Calculations with PBEsol in VASP supply the defect formation energy and maximum gap near the Fermi level of 21 point defects in crystals that contain nitrogen, which the following table sets side by side.

| crystal | crystal structure | defect | defect formation energy (eV) | max. gap near the Fermi level (eV) |
|---|---|---|---|---|
| AlIn3N4 | Pm | In-on-Al antisite, cell of 32 atoms | 2.62 | 0.292 |
| ScAlN2 | Pmmm | N vacancy (next to 2 Al and 4 Sc), +1.6% biaxial strain in the (100) plane, cell of 63 atoms | 3.50 | 0.308 |
| HfGe5N8 | I-4 | N vacancy (next to 3 Ge), cell of 27 atoms | 2.49 | 0.637 |
| AlGa3In4N8 | Cm | Cu interstitial, cell of 33 atoms | 3.48 | 0.641 |
| Sc2AlGa2N5 | R-3m | Sc-on-Al antisite, cell of 40 atoms | -1.09 | 0.898 |
| Sc5In2N7 | C2/m | In-on-N antisite (site 2 of 4), cell of 28 atoms | 9.82 | 0.936 |
| AlInBN3 | Cm | Al-on-In antisite (site 2 of 2), cell of 36 atoms | -3.09 | 1.005 |
| AlGa4InN6 | P3m1 | Al-on-Ga antisite (site 1 of 4), cell of 36 atoms | -1.72 | 1.028 |
| Sc2AlInN4 | P2/m | Sc-on-In antisite, cell of 32 atoms | -4.63 | 1.099 |
| Sc4In3N7 | R3m | Sc vacancy (site 3 of 4), cell of 41 atoms | 9.28 | 1.269 |
| ScInN2 | P3m1 | In-on-Sc antisite, cell of 36 atoms | 3.56 | 1.342 |
| MgGa2GeN4 | I-4 | Mg vacancy, cell of 39 atoms | 6.53 | 1.440 |
| Ge3N4 | Fd-3m | Ge vacancy (6-fold site), cell of 27 atoms | 7.73 | 1.540 |
| Al4GaInN6 | Cm | Al vacancy (site 4 of 4), cell of 35 atoms | 9.22 | 1.570 |
| Li2SnN2 | P-3m1 | Sn vacancy, cell of 29 atoms | 6.80 | 2.074 |
| Mg2AlIN2 | I-4m2 | Mg-on-Al antisite, cell of 30 atoms | 0.91 | 2.145 |
| Si3N4 | I-43d | N interstitial, cell of 57 atoms | 4.46 | 2.421 |
| Ge2N2O | Cmc2_1 | Li interstitial, cell of 31 atoms | -0.58 | 2.493 |
| AlN | zinc blende | Li interstitial, cell of 33 atoms | 2.15 | 3.116 |
| Al5GaN6 | P3m1 | O interstitial, cell of 49 atoms | 1.23 | 3.431 |
| Si2N2O | Cmc2_1 | Li interstitial, cell of 31 atoms | 1.92 | 4.666 |

The In-on-N antisite in Sc5In2N7 has the highest defect formation energy in the table, 9.82 eV, while the Sc-on-In antisite in Sc2AlInN4 has the lowest, -4.63 eV. The defect formation energy and the maximum gap near the Fermi level show no clear relation in this table. The 11 crystals that contain aluminium have a mean defect formation energy of 1.14 eV, while the others average 5.20 eV.